**Net spin moment per atom and formation energy for crystals of two elements: calculated values**

We computed net spin moment per atom and formation energy with AM05 in SIESTA 5.4.2 for 9 crystals of two elements, and the table gives the results.

| crystal | net moment per atom (μB) | formation energy (eV/atom) |
|---|---|---|
| VTe (Cmcm) | 0.00 | -0.12 |
| FeNi2 (I4/mmm) | 1.25 | -0.05 |
| FeCo (CsCl type) | 2.20 | -0.02 |
| Ni2Pt (P-3m1) | 0.56 | 0.03 |
| Fe2Pt (P-3m1) | 1.93 | 0.03 |
| FeNi (CsCl type) | 1.75 | 0.10 |
| FeNi2 (cubic Laves) | 1.35 | 0.13 |
| CoMo (CsCl type) | 0.92 | 0.29 |
| CoAu (R-3m) | 0.88 | 0.40 |

In this table, the formation energy and the net spin moment per atom show no clear relation to each other. Looking at the net spin moment per atom, FeCo sits at the top with 2.20 μB, while VTe is at the bottom with 0.00 μB. A mean net spin moment per atom of 1.70 μB holds for the 5 crystals that contain iron, while the rest average 0.59 μB.